Given below: change in volume per atom and substitution energy of 20 point defects in crystals that contain aluminium. All values were calculated with PBEsol, using VASP.

```
crystal      crystal structure                                                             defect  change in volume (%)  substitution energy (eV)
AlTlS2                P6_3/mmc                                         In-doped, cell of 32 atoms                   2.1                      1.50
AlFe3                    Fm-3m                                         Sn-doped, cell of 32 atoms                   1.7                      1.02
Al2CuRh                 P4/mmm                                         Hg-doped, cell of 32 atoms                   1.6                      1.64
Li3AlGa2O6                C2/m                                         Ni-doped, cell of 48 atoms                   1.4                      4.82
AlGaInP3                  P3m1                                         Cd-doped, cell of 36 atoms                   0.9                      1.27
Hf3AlN                    Cmcm                                          C-doped, cell of 30 atoms                   0.7                      2.05
ScAlO3                     R32                                         In-doped, cell of 40 atoms                   0.6                      5.01
Al4Sb3P                   Pmm2  Ge-doped, +2% biaxial strain in the (001) plane, cell of 32 atoms                   0.4                      1.33
AlGa2In2Sb5               Imm2                                         Si-doped, cell of 30 atoms                   0.4                      1.26
Al3Sb2As                  P3m1                                         Ge-doped, cell of 24 atoms                   0.3                      1.05
Al4CuRh                   I422                                         Li-doped, cell of 24 atoms                   0.3                      0.60
KNa3Al2In2               P-4m2                                         Sn-doped, cell of 32 atoms                   0.3                     -0.12
Al4CuPt                   R-3m                                         Ge-doped, cell of 24 atoms                   0.0                      0.50
Al2In2SbAs3                R3m                                         Sn-doped, cell of 32 atoms                  -0.4                      0.42
TaNbAl6                   C2/m                                         Fe-doped, cell of 24 atoms                  -0.5                      1.21
Al2GaInN4                   Pm                                         Si-doped, cell of 32 atoms                  -0.5                     -0.41
Ti4AlSbC2                P-6m2                                         Ge-doped, cell of 32 atoms                  -0.7                     -0.62
ZrAl2                 P6_3/mmc                                         Si-doped, cell of 36 atoms                  -0.7                     -0.01
Al5Co2                P6_3/mmc                                         Ni-doped, cell of 28 atoms                  -1.4                      0.60
Al2CS                      R3m                                          N-doped, cell of 28 atoms                  -1.7                     -2.08
```

Change in volume per atom and substitution energy mostly rise together: a larger change in volume per atom usually means a higher substitution energy. Sn-doped AlFe3 and In-doped ScAlO3 go against this. Sn-doped AlFe3 has the larger change in volume per atom (1.7 % against 0.6 %), yet its substitution energy is lower: 1.02 eV against 5.01 eV. A further counterexample is Sn-doped KNa3Al2In2 compared with Fe-doped TaNbAl6. Its change in volume per atom is larger (0.3 % against -0.5 %), and its substitution energy is nevertheless lower (-0.12 eV against 1.21 eV). The highest substitution energy belongs to In-doped ScAlO3, at 5.01 eV. The lowest belongs to N-doped Al2CS, at -2.08 eV. The energies below are for neutral defects, with the pure elements as the source and sink of exchanged atoms.